Computed mean nearest-neighbour distance and formation energy of crystals that contain titanium

Each row is one of 9 crystals that contain titanium, and the columns give the mean nearest-neighbour distance and formation energy. The numbers are calculated, using revPBE as implemented in SIESTA 5.4.2.

```
crystal     structure  mean nearest-neighbour distance (Å)  formation energy (eV/atom)
HfTiSi2Ge2         P2                                 2.64                       -0.42
Ti3NiSi8         Cmmm                                 2.52                       -0.24
ZrTi2NiSi4         Pm                                 2.45                       -0.53
Zr3HfTiN5        Imm2                                 2.25                       -1.80
HfTi3N4          Cmmm                                 2.15                       -1.77
BaSrTi2O6        Amm2                                 2.07                       -3.11
TiIrO3            R3c                                 2.00                       -1.54
Ti3NbO8        P6_3mc                                 1.97                       -2.77
TiGeO4           Cmmm                                 1.95                       -2.22
```

Of all the crystals here, HfTiSi2Ge2 has the largest mean nearest-neighbour distance, at 2.64 Å, and TiGeO4 has the smallest, at 1.95 Å. As a rough pattern, crystals with a higher formation energy also tend to have a larger mean nearest-neighbour distance, though not every pair follows it. Not every pair fits. For TiIrO3 the formation energy is -1.54 eV/atom and for Zr3HfTiN5 it is -1.80 eV/atom, so TiIrO3 is ahead there. Its mean nearest-neighbour distance, however, is smaller: 2.00 Å for TiIrO3, 2.25 Å for Zr3HfTiN5. These results say nothing about whether every crystal here can be made. Some are known only on paper.